**Results for crystals of four elements: band gaps**

In the table, calculated values of the band gaps are given for 9 crystals of four elements. The calculations were performed with SIESTA 5.4.2 at the PBEsol+D3(BJ) level. The calculations were based on structures relaxed in advance with HSE06. The column for the mean atomic mass is given by the formula and does not depend on the calculations.

```
crystal             band gap (eV)  mean atomic mass (u)
Mg2AlAgS4 (I-42m)            2.41                 38.96
Li2HgSiSe4 (I-4)             1.97                 69.80
Li2HgSiSe4 (Aem2)            1.74                 69.80
Li2HgSiSe4 (I-42m)           1.28                 69.80
B8SbAsP6 (Amm2)              0.96                 29.31
Ba2ZnAsN (P2_1/m)            0.69                 85.79
Al5In3Sb4As4 (Cm)            0.23                 79.13
Ba4BiPSe (I4mm)              0.22                124.03
Al5Ga3Sb4As4 (Cm)            0.17                 70.68
```

A higher mean atomic mass is, in most cases, accompanied by a smaller band gap. Li2HgSiSe4 (I-4) goes against this: its mean atomic mass is higher than that of B8SbAsP6 (69.80 u against 29.31 u), yet its band gap is larger (1.97 eV against 0.96 eV). The mean band gap is 0.51 eV for the 4 crystals that contain arsenic and 1.52 eV for those that do not. The mean atomic mass of Li2HgSiSe4 (I-4), 69.80 u, is close to that of Al5Ga3Sb4As4, 70.68 u. The band gap, however, is 1.97 eV for Li2HgSiSe4 (I-4) and 0.17 eV for Al5Ga3Sb4As4. Among the crystals listed, the band gap is largest for Mg2AlAgS4, at 2.41 eV, and smallest for Al5Ga3Sb4As4, at 0.17 eV.